Gap between filled and empty levels and maximum atomic spin moment across a set of point defects in crystals that contain oxygen

Each row of the table belongs to one of 10 point defects in crystals that contain oxygen and gives gap between filled and empty levels and maximum atomic spin moment, calculated with r2SCAN in VASP.

```
crystal,crystal structure,defect,gap between filled and empty levels (eV),max. spin moment of an atom (μB)
TiO2,P4_2/mnm,"N-doped, cell of 24 atoms",1.284,0.56
Sc2AlGaO6,Cm,"N-doped, cell of 40 atoms",1.233,0.52
ZrSiO4,I4_1/amd,"Ta-doped, cell of 48 atoms",1.039,0.75
Tl2O,–,"11.1% N, sheet",0.706,0.49
Ga2O3,C2/m,8.33% Ni,0.637,0.87
Al2O3,R-3,"Al vacancy (site 2 of 3), cell of 39 atoms",0.019,0.30
MgO,wurtzite,"Mg vacancy, cell of 47 atoms",0.000,0.45
GaInO3,R32,"Mg-doped, cell of 40 atoms",0.000,0.07
Al5HO8,P6_3mc,"Ge-doped, cell of 28 atoms",0.000,0.37
CaCdC2O6,R-3,"Ag-doped, cell of 40 atoms",0.000,0.40
```

On the whole, the crystals with a larger gap between filled and empty levels are also those with a larger maximum atomic spin moment, with some exceptions. N-doped Sc2AlGaO6 runs against this: its gap between filled and empty levels is larger than that of Ga2O3 with 8.33% Ni (1.233 eV against 0.637 eV), yet its maximum atomic spin moment, 0.52 μB, is smaller than the 0.87 μB of Ga2O3 with 8.33% Ni.